The table lists the ionisation energy and electron affinity of 11 sheets that contain oxygen, as calculated at the r2SCAN+D3(BJ) level with VASP 6.6.1.

```
crystal	form	ionisation energy (eV)	electron affinity (eV)
MgMn2O8	2 layers	8.76	6.84
SnO2	3 layers	8.63	5.77
ZrMo2O8	single layer	9.20	5.49
Sn3Se2S2O2	single layer	6.59	4.59
Sn3S2O4	single layer	7.83	4.44
LuBiS2O	2 layers	4.90	4.12
Tl2O	single layer	5.02	3.80
Cu2SO4	single layer	5.46	3.04
As2O3	single layer	6.29	1.81
AlHO2	4 layers	5.89	0.69
LiHO	5 layers	5.17	0.58
```

Crystals with a higher ionisation energy tend to have a larger electron affinity as well. A departure from this tendency is seen for AlHO2 and LuBiS2O. Although the ionisation energy of AlHO2 (5.89 eV) is higher than that of LuBiS2O (4.90 eV), its electron affinity is smaller, at 0.69 eV against 4.12 eV. The highest ionisation energy in the table is found for ZrMo2O8 (9.20 eV), and the lowest for LuBiS2O (4.90 eV).